Ionisation energy and minimum direct gap of films with (100) faces

Here we have 7 films with (100) faces, and the table gives their ionisation energy and minimum direct gap as we calculate them with BLYP in SIESTA. The geometry comes from another method: we relax each crystal structure with PBEsol before computing anything else.

| crystal | crystal structure | film | ionisation energy (eV) | minimum direct gap (eV) |
|---|---|---|---|---|
| BaCdPF(100) | P4/nmm | 8.6 Å | 3.2 | 1.36 |
| Na5Br2Cl3(100) | C2/m | 4.5 Å | 6.0 | 4.96 |
| KCu3S2(100) | C2/m | 13.2 Å | 3.0 | 0.60 |
| NbCoO4(100) | C2/m | 5.8 Å | 6.7 | 0.24 |
| Al3As2P(100) | I-4m2 | 6.0 Å | 5.0 | 0.64 |
| NbGaO4(100) | I-4m2 | 7.6 Å | 7.0 | 3.13 |
| GaCuO2(100) | Pna2_1 | 8.0 Å | 5.1 | 0.59 |

Na5Br2Cl3(100) has the largest minimum direct gap in the table, 4.96 eV, and NbCoO4(100) has the smallest, 0.24 eV. If we plot ionisation energy against minimum direct gap for these crystals, we get no clear pattern. KCu3S2(100) and GaCuO2(100) have almost the same minimum direct gap, 0.60 eV and 0.59 eV, but their ionisation energy differs clearly: 3.0 eV against 5.1 eV.